**Lithium-doped crystals: substitution energy, change in volume per atom and density of states near the Fermi level**

We calculated the substitution energy, change in volume per atom and density of states near the Fermi level of 18 lithium-doped crystals with PBE, using the unnamed code, and list them in the table.

\begin{tabular}{lrrrrr}
\hline
crystal & crystal structure & defect & substitution energy (eV) & change in volume (\%) & DOS within 0.4 eV of the Fermi level (states/eV per atom) \\
\hline
NiPd5 & P-3m1 & Li-doped, cell of 24 atoms & -1.2 & -0.780 & 1.382 \\
ZnAg6Si & Pmm2 & Li-doped, cell of 32 atoms & -0.8 & 0.072 & 0.285 \\
Cu8Ag3AuSn4 & Cm & Li-doped, cell of 32 atoms & -0.8 & -1.039 & 0.296 \\
Mg6InAg & P4/mmm & Li-doped, cell of 32 atoms & -0.3 & -0.603 & 0.402 \\
AlCu & WC type & Li-doped, cell of 36 atoms & -0.1 & 0.324 & 0.269 \\
CuAsS & Pnma & Li-doped, cell of 24 atoms & -1.5 & 1.120 & 0.092 \\
Al3NiCu2 & P2/m & Li-doped, cell of 24 atoms & 1.2 & 1.416 & 0.225 \\
Cu3AuSn4 & C2/m & Li-doped, cell of 32 atoms & 0.2 & -0.769 & 0.347 \\
Mn3PdTe4 & C2/m & Li-doped, cell of 32 atoms & -1.4 & -0.046 & 0.498 \\
AlNi & R-3m & Li-doped, cell of 32 atoms & 0.8 & 0.834 & 0.493 \\
GaNi & CsCl type & Li-doped, cell of 32 atoms & 0.1 & 0.551 & 0.459 \\
AgSe & zinc blende & Li-doped, cell of 32 atoms & -1.3 & -0.545 & 0.852 \\
LuAl7Au3 & R-3c & Li-doped, cell of 44 atoms & 1.8 & -0.232 & 0.208 \\
Cu5Au2Pd & P4/mmm & Li-doped, cell of 32 atoms & -0.3 & -1.088 & 0.300 \\
Mg2AgPd & P4/mmm & Li-doped, cell of 32 atoms & 0.2 & 0.146 & 0.357 \\
Ti3Pd5 & P4/mmm & Li-doped, cell of 32 atoms & 0.6 & -0.387 & 0.812 \\
La2CuO4 & Cmce & Li-doped, cell of 28 atoms & -2.7 & -1.910 & 0.120 \\
GdPd2P2 & I4/mmm & Li-doped, cell of 25 atoms & -0.3 & -0.717 & 0.522 \\
\hline
\end{tabular}

For these crystals, there is no evident connection between the density of states near the Fermi level and the change in volume per atom. The mean density of states near the Fermi level is 0.236 states/eV per atom for the 7 crystals that contain copper and 0.570 states/eV per atom for those that do not. The density of states near the Fermi level ranges from 0.092 states/eV per atom for Li-doped CuAsS up to 1.382 states/eV per atom for Li-doped NiPd5. We treat the defects as neutral, and their energies are taken relative to the pure elements with which atoms are exchanged.